This table collects calculated defect formation energy, outward shift of the neighbours, gap between filled and empty levels and maximum shift of a host atom for 12 point defects in crystals that contain selenium, obtained with r2SCAN as implemented in VASP 6.6.1.

| crystal | crystal structure | defect | defect formation energy (eV) | mean outward shift of neighbours (Å) | gap between filled and empty levels (eV) | max. shift of a host atom (Å) |
|---|---|---|---|---|---|---|
| CdPbTeSe | R3m | Pb vacancy, cell of 27 atoms | 1.958 | 0.08 | 0.000 | 0.16 |
| Mg4CdSe5 | R3m | Cd-on-Mg antisite (site 3 of 4), cell of 30 atoms | 1.435 | 0.08 | 2.215 | 0.08 |
| Pb2TeSe | Cm | Te-on-Pb antisite (site 5 of 6), cell of 24 atoms | 2.137 | 0.03 | 0.000 | 0.37 |
| LaTlSe2 | R-3m | Se-on-Tl antisite, cell of 28 atoms | 3.299 | 0.01 | 0.468 | 0.03 |
| RuSe2 | Pa-3 | Ru-on-Se antisite, cell of 24 atoms | 4.911 | -0.04 | 0.326 | 0.06 |
| BeCd3Se2S2 | P3m1 | S-on-Se antisite (next to 3 Be and 1 Cd), cell of 32 atoms | 0.044 | -0.09 | 1.339 | 0.09 |
| MgZn5Se6 | Pmm2 | Zn vacancy (site 2 of 3), cell of 23 atoms | 3.845 | -0.10 | 0.000 | 0.17 |
| Cd2PbTe2Se | Cm | Cd vacancy (site 4 of 4), cell of 35 atoms | 2.432 | -0.12 | 0.000 | 0.25 |
| TaCu3Se4 | P-43m | Se vacancy, cell of 31 atoms | 4.055 | -0.26 | 1.518 | 0.40 |
| Ga2SeS | – | Se vacancy, sheet, cell of 35 atoms | 2.760 | -0.28 | 1.255 | 0.34 |
| Mg2TeSe | Pmn2_1 | Mg vacancy (next to 1 Se and 3 Te), cell of 31 atoms | 4.369 | -0.31 | 0.864 | 0.77 |
| Mg3Zn2CdSe6 | P3m1 | Se vacancy (site 2 of 6), cell of 35 atoms | 4.181 | -0.34 | 1.853 | 0.66 |

The 3 crystals that contain lead have a mean outward shift of the neighbours of 0.00 Å, while the others average -0.15 Å. Across the table, outward shift of the neighbours and maximum shift of a host atom tend to move in opposite directions: where the outward shift of the neighbours is larger, the maximum shift of a host atom is mostly smaller.

One case against the tendency: the Pb vacancy in CdPbTeSe, with a larger outward shift of the neighbours than the Ru-on-Se antisite in RuSe2 (0.08 Å against -0.04 Å), has a maximum shift of a host atom of 0.16 Å, which is larger than the 0.06 Å of the Ru-on-Se antisite in RuSe2. Likewise, the pair of the Te-on-Pb antisite in Pb2TeSe and the S-on-Se antisite in BeCd3Se2S2 does not follow the pattern, since the Te-on-Pb antisite in Pb2TeSe has the larger outward shift of the neighbours (0.03 Å against -0.09 Å) while its maximum shift of a host atom (0.37 Å) is larger than that of the S-on-Se antisite in BeCd3Se2S2 (0.09 Å).

Only neutral defects are considered. The energies take the pure elements as the source and sink of exchanged atoms.